We calculated the band gaps of 9 crystals with the cubic perovskite structure that contain fluorine with PBE, running the calculations in FLEUR MaX-R8.1. The table gathers the results. Before these calculations, the crystal structures had been relaxed with a different method, PBEsol. The mean atomic mass is listed for convenience. It is taken from the formula, not from the calculations.

```
crystal  band gap (eV)  mean atomic mass (u)
NaMgF3           6.127                 20.86
LiZnF3           3.202                 25.86
NaZnF3           3.301                 29.07
KFeF3            0.000                 30.39
KCoF3            0.000                 31.01
KCuF3            0.000                 31.93
RbZnF3           3.896                 41.57
KCdF3            3.117                 41.70
RbCdF3           3.226                 50.97
```

The band gap and the mean atomic mass do not follow each other in any clear way across these crystals.